Formation energy, density and mean nearest-neighbour distance for a set of crystals of three elements

This table collects formation energy, density and mean nearest-neighbour distance for 8 crystals of three elements, each calculated with MACE-MPA-0 in MACE 0.3.16.

| crystal | structure | formation energy (eV/atom) | density (g/cm³) | mean nearest-neighbour distance (Å) |
|---|---|---|---|---|
| SrHgO2 | Pnma | −1.6511 | 8.077 | 2.33 |
| YIn3N4 | R-3m | −0.2228 | 7.509 | 2.37 |
| BaPt3O6 | Cmmm | −1.0652 | 10.157 | 2.09 |
| Mg2SiO4 | I4/mmm | −2.5890 | 3.544 | 1.82 |
| Fe3Ni7Pt2 | Pmmm | −0.1390 | 11.088 | 2.54 |
| V2FeRu | P4/mmm | −0.2028 | 8.373 | 2.53 |
| Ga3InP4 | R3m | −0.3544 | 4.161 | 2.41 |
| TiCu2Mo | P4mm | 0.0250 | 8.059 | 2.59 |

Crystals with a larger mean nearest-neighbour distance mostly have a higher formation energy as well. Compare SrHgO2 with BaPt3O6. SrHgO2 has the larger mean nearest-neighbour distance, 2.33 Å against 2.09 Å, and still its formation energy of −1.6511 eV/atom is lower than the −1.0652 eV/atom of BaPt3O6.